The 10 crystals of space group R-3 in this table are compared by effective electron mass, effective hole mass and minimum direct gap. The calculations used mBJ and were run in VASP. The crystal structures were relaxed beforehand with PBEsol. No calculation is involved in the mean atomic mass, which follows from the composition given by the formula.

| crystal | electron mass (mₑ) | hole mass (mₑ) | mean atomic mass (u) | minimum direct gap (eV) |
|---|---|---|---|---|
| Li8HfO6 | 2.22 | 1.84 | 22.00 | 7.4 |
| ZnCdC2O6 | 0.81 | 1.98 | 29.78 | 6.4 |
| Na2WSnO6 | 0.57 | 3.17 | 44.45 | 3.9 |
| ScInBi2O6 | 0.60 | 2.54 | 67.37 | 3.9 |
| ScGaBi2O6 | 0.57 | 2.62 | 62.86 | 3.7 |
| SiGe3O8 | 0.28 | 1.54 | 31.16 | 3.2 |
| MgSiS3 | 0.60 | 0.81 | 29.71 | 2.8 |
| SiSn3O8 | 0.25 | 2.45 | 42.68 | 2.7 |
| LiBiO3 | 0.55 | 2.92 | 52.78 | 2.5 |
| Na2NbBiO6 | 0.42 | 4.28 | 44.39 | 2.1 |

The effective electron mass ranges from 0.25 mₑ for SiSn3O8 to 2.22 mₑ for Li8HfO6. There is a general tendency for the minimum direct gap to be larger where the effective electron mass is larger. MgSiS3 and Na2WSnO6 run against this tendency. Although the effective electron mass of MgSiS3 is larger, 0.60 mₑ as against 0.57 mₑ, its minimum direct gap (2.8 eV) is smaller than that of Na2WSnO6 (3.9 eV). The tendency is also broken by LiBiO3 and SiGe3O8. Although the effective electron mass of LiBiO3 is larger, at 0.55 mₑ against 0.28 mₑ, its minimum direct gap of 2.5 eV is smaller than the 3.2 eV of SiGe3O8.